# Table of band gaps for crystals that contain indium

We consider 9 crystals that contain indium. Their band gaps were computed in SIESTA 5.4.2 at the WC level and are listed below. The structures used here come from an earlier relaxation with PBEsol. The mean atomic mass is not a result of the calculations. It follows directly from the formula.

| crystal | structure | mean atomic mass (u) | band gap (eV) |
|---|---|---|---|
| ScAl2InN4 | P2/m | 33.7 | 1.822 |
| Al4GaInP6 | C222 | 39.9 | 1.461 |
| LaIn2PO6 | P-3m1 | 49.6 | 0.791 |
| YSc2InN4 | R-3m | 43.7 | 0.638 |
| Sc3InN4 | Pm-3m | 38.2 | 0.401 |
| InTlTe2 | I4/mcm | 143.6 | 0.146 |
| Lu2GaInSe6 | P-6m2 | 100.8 | 0.000 |
| InBAsN | R3m | 53.6 | 0.000 |
| AlGa2In3Sb6 | P3m1 | 103.5 | 0.000 |

Crystals with a higher mean atomic mass tend to have a smaller band gap. The rule is not strict. LaIn2PO6 is an exception. Its mean atomic mass is higher than that of Sc3InN4 (49.6 u against 38.2 u). Yet its band gap, 0.791 eV, is larger than that of Sc3InN4, 0.401 eV. Another exception appears when InTlTe2 is compared with Lu2GaInSe6. InTlTe2 has a higher mean atomic mass (143.6 u against 100.8 u). Its band gap is still larger (0.146 eV against 0.000 eV). The 3 crystals that contain aluminium have a mean band gap of 1.094 eV. For the others, the mean is 0.329 eV.